**Computed values of formation energy and maximum zone-centre phonon frequency without LO shift in crystals of space group Cmc2_1**

The workflow computed formation energy and maximum zone-centre phonon frequency without LO shift for 12 crystals of space group Cmc2_1. It used MACE-MPA-0 as the method and MACE 0.3.16 as the program. The results are collected in the following table. Unlike the other values, the mean atomic mass requires no calculation. The formula determines it.

| crystal | formation energy (eV/atom) | mean atomic mass (u) | max. phonon at Γ, no LO shift (cm⁻¹) |
|---|---|---|---|
| Mg3Hf2O7 | -3.19 | 45.2 | 724.20 |
| Mg3Ge2O7 | -2.30 | 27.5 | 691.91 |
| Li2SnO3 | -1.90 | 30.1 | 627.04 |
| LaTaSe4 | -1.13 | 106.0 | 232.38 |
| BaCa2Sb2 | -1.04 | 92.2 | 207.03 |
| Ba2MgAs2 | -1.03 | 89.8 | 225.71 |
| Al2InN3 | -0.92 | 35.1 | 692.34 |
| BaCa2Bi2 | -0.91 | 127.1 | 185.91 |
| Ba2PbAs2 | -0.83 | 126.3 | 144.04 |
| LaTaTe4 | -0.70 | 138.4 | 174.67 |
| WP2 | -0.41 | 81.9 | 432.42 |
| ZrW3Si4 | -0.15 | 94.4 | 422.29 |

The maximum zone-centre phonon frequency without LO shift is highest for Mg3Hf2O7 (724.20 cm⁻¹) and lowest for Ba2PbAs2 (144.04 cm⁻¹). In this table, a higher maximum zone-centre phonon frequency without LO shift tends to go with a lower mean atomic mass. The tendency has exceptions. Compare Mg3Hf2O7 with Mg3Ge2O7. The maximum zone-centre phonon frequency without LO shift is 724.20 cm⁻¹ for Mg3Hf2O7 and 691.91 cm⁻¹ for Mg3Ge2O7, so it is higher for Mg3Hf2O7. The mean atomic mass is 45.2 u for Mg3Hf2O7 and 27.5 u for Mg3Ge2O7, which is higher for Mg3Hf2O7. Another exception is LaTaSe4 compared with BaCa2Sb2. LaTaSe4 has the higher maximum zone-centre phonon frequency without LO shift, at 232.38 cm⁻¹ against 207.03 cm⁻¹. Its mean atomic mass is nonetheless higher, at 106.0 u against 92.2 u.